**Table of minimum direct gap, volume per atom and density for crystals that contain selenium**

For 9 crystals that contain selenium, the table gives the minimum direct gap, volume per atom and density, all calculated in VASP at the LAK level.

```json
[
  {"crystal": "SnPb4Se5", "structure": "I4/mmm", "minimum direct gap (eV)": 0.724, "volume per atom (Å³)": 30.978, "density (g/cm³)": 7.196},
  {"crystal": "MgHgTeSe", "structure": "Pmm2", "minimum direct gap (eV)": 0.800, "volume per atom (Å³)": 32.438, "density (g/cm³)": 5.522},
  {"crystal": "BaTiSe3", "structure": "P3m1", "minimum direct gap (eV)": 0.838, "volume per atom (Å³)": 28.310, "density (g/cm³)": 4.952},
  {"crystal": "CdSe", "structure": "wurtzite", "minimum direct gap (eV)": 1.263, "volume per atom (Å³)": 30.485, "density (g/cm³)": 5.212},
  {"crystal": "Y2CuPSe2", "structure": "I-4m2", "minimum direct gap (eV)": 1.505, "volume per atom (Å³)": 29.291, "density (g/cm³)": 4.065},
  {"crystal": "Cu2Se", "structure": "Pn-3m", "minimum direct gap (eV)": 1.924, "volume per atom (Å³)": 24.534, "density (g/cm³)": 4.649},
  {"crystal": "MgCdSe2", "structure": "P-4m2", "minimum direct gap (eV)": 2.266, "volume per atom (Å³)": 28.391, "density (g/cm³)": 4.309},
  {"crystal": "Mg2TeSe", "structure": "R3m", "minimum direct gap (eV)": 2.558, "volume per atom (Å³)": 30.435, "density (g/cm³)": 3.481},
  {"crystal": "ZnAlGaSe4", "structure": "I-4", "minimum direct gap (eV)": 2.770, "volume per atom (Å³)": 25.238, "density (g/cm³)": 4.492}
]
```

In most cases, the crystals with a larger minimum direct gap show a lower density. ZnAlGaSe4 doesn't follow this tendency: its minimum direct gap is larger than that of Y2CuPSe2 (2.770 eV against 1.505 eV), yet its density is higher (4.492 g/cm³ against 4.065 g/cm³). SnPb4Se5 comes out on top for density with 7.196 g/cm³, while Mg2TeSe sits at the bottom with 3.481 g/cm³.